How crystals of space group Fd-3m compare: elastic constant C11 and volume per atom

UPET was used to compute the elastic constant C11 and volume per atom of 11 crystals of space group Fd-3m with PET-MAD-S 1.6. The table collects the results.

| crystal | C11 (GPa) | volume per atom (Å³) |
|---|---|---|
| SiO2 | 186 | 16.89 |
| GeO2 | 152 | 20.62 |
| WS2 | 130 | 17.79 |
| CsW2N6 | 110 | 17.70 |
| LiGa | 75 | 14.75 |
| SnS2 | 72 | 23.58 |
| Al3Te4 | 72 | 28.27 |
| Ga3Te4 | 52 | 29.01 |
| AlCd | 52 | 19.50 |
| In3Te4 | 47 | 34.36 |
| LiTl | 26 | 21.93 |

The elastic constant C11 and the volume per atom tend to move in opposite directions. Where the elastic constant C11 is higher, the volume per atom is usually smaller. GeO2 and LiGa go against the trend. The elastic constant C11 is 152 GPa for GeO2 and 75 GPa for LiGa. But the volume per atom is 20.62 Å³ for GeO2 and 14.75 Å³ for LiGa, so it is larger for GeO2.

At the top for volume per atom stands In3Te4, with 34.36 Å³. At the bottom stands LiGa, with 14.75 Å³. Split the table in two. The 3 crystals that contain tellurium average 30.55 Å³ in volume per atom, the rest 19.09 Å³.